Here you will find 18 indium-doped crystals with their substitution energy, change in volume per atom and distance to the site's neighbours, each value calculated using PBEsol as implemented in the unnamed plane-wave code.

<table>
<tr><th>crystal</th><th>crystal structure</th><th>defect</th><th>substitution energy (eV)</th><th>change in volume (%)</th><th>mean distance to neighbours (Å)</th></tr>
<tr><td>LiHg3</td><td>P6_3/mmc</td><td>In-doped, +1.2% biaxial strain in the (0001) plane, cell of 24 atoms</td><td>1.10</td><td>2.727</td><td>3.15</td></tr>
<tr><td>CdPb3Te4</td><td>R-3m</td><td>In-doped, cell of 32 atoms</td><td>0.18</td><td>0.490</td><td>3.10</td></tr>
<tr><td>HfTiGa4</td><td>I-4m2</td><td>In-doped, cell of 24 atoms</td><td>0.71</td><td>1.814</td><td>2.87</td></tr>
<tr><td>TaAl3</td><td>I4/mmm</td><td>In-doped, cell of 36 atoms</td><td>0.97</td><td>1.078</td><td>2.87</td></tr>
<tr><td>ZnCdHg2Te4</td><td>I-4</td><td>In-doped, cell of 32 atoms</td><td>0.70</td><td>1.143</td><td>2.85</td></tr>
<tr><td>CdAs2</td><td>I4_122</td><td>In-doped, cell of 24 atoms</td><td>1.49</td><td>1.360</td><td>2.79</td></tr>
<tr><td>Ir5Sn7</td><td>I4mm</td><td>In-doped, cell of 36 atoms</td><td>0.43</td><td>−0.026</td><td>2.77</td></tr>
<tr><td>AlCu</td><td>C2/m</td><td>In-doped, cell of 30 atoms</td><td>0.94</td><td>1.839</td><td>2.76</td></tr>
<tr><td>WSiGe</td><td>C2/m</td><td>In-doped, cell of 36 atoms</td><td>1.31</td><td>1.244</td><td>2.74</td></tr>
<tr><td>Si3Ge3Sn2</td><td>P3m1</td><td>In-doped, cell of 32 atoms</td><td>0.64</td><td>1.068</td><td>2.69</td></tr>
<tr><td>TiAl5Ru6</td><td>Cmmm</td><td>In-doped, cell of 36 atoms</td><td>1.86</td><td>1.345</td><td>2.66</td></tr>
<tr><td>NiSi</td><td>P2_13</td><td>In-doped, cell of 32 atoms</td><td>1.04</td><td>2.314</td><td>2.56</td></tr>
<tr><td>ThGa2</td><td>I4_1/amd</td><td>In-doped, +1.6% biaxial strain in the (001) plane, cell of 30 atoms</td><td>0.78</td><td>0.722</td><td>2.54</td></tr>
<tr><td>Si5Ge</td><td>P-3m1</td><td>In-doped, cell of 48 atoms</td><td>1.17</td><td>0.884</td><td>2.51</td></tr>
<tr><td>GeS2</td><td>Fdd2</td><td>In-doped, cell of 36 atoms</td><td>0.89</td><td>−5.750</td><td>2.47</td></tr>
<tr><td>MgWO4</td><td>P2/c</td><td>In-doped, cell of 24 atoms</td><td>4.00</td><td>2.940</td><td>2.17</td></tr>
<tr><td>PbO2</td><td>Pbcn</td><td>In-doped, cell of 24 atoms</td><td>−0.04</td><td>−0.091</td><td>2.17</td></tr>
<tr><td>Ba2ZrTiO6</td><td>Pmm2</td><td>In-doped, cell of 40 atoms</td><td>6.49</td><td>1.894</td><td>2.15</td></tr>
</table>

As a rough rule in this set, the larger the change in volume per atom, the higher the substitution energy, with some pairs breaking the pattern. Compare In-doped HfTiGa4 with In-doped Si5Ge. The change in volume per atom is 1.814 % for In-doped HfTiGa4 and 0.884 % for In-doped Si5Ge, so In-doped HfTiGa4 has the larger change in volume per atom. Even so, its substitution energy is lower: 0.71 eV against 1.17 eV.

At 2.940 %, In-doped MgWO4 tops the table in change in volume per atom, while In-doped GeS2 sits at the bottom with −5.750 %. Averaged over the 4 crystals that contain germanium, the change in volume per atom is −0.638 %, compared with 1.396 % for the rest.